Computed minimum optical phonon frequency and band gap for crystals that contain barium

I calculated the minimum optical phonon frequency and band gap of 8 crystals that contain barium with PBE in VASP, and the table below lists the results.

| crystal | min. optical phonon at Γ (cm⁻¹) | band gap (eV) |
|---|---|---|
| BaZn4Si3 (P4/mmm) | 60.47 | 0.000 |
| BaMo2As2 (I4/mmm) | 78.97 | 0.000 |
| BaSb2 (Pa-3) | -27.13 | 0.000 |
| BaO (NiAs type) | 74.53 | 2.514 |
| Ba2MnMoO6 (Fm-3m) | 82.92 | 0.000 |
| Ba2NbAlO6 (Fm-3m) | 133.16 | 2.970 |
| CsBa2PCl2 (P-6m2) | 30.14 | 1.262 |
| Ba2CaMoO6 (Fm-3m) | -93.82 | 2.107 |

There is no clear trend linking the minimum optical phonon frequency to the band gap across these rows. Mean band gap: 1.898 eV over the 4 crystals that contain oxygen, 0.316 eV over all others.

A note on the phonon frequencies: I list imaginary frequencies as negative numbers. Where one appears, the structure is not stable in this form.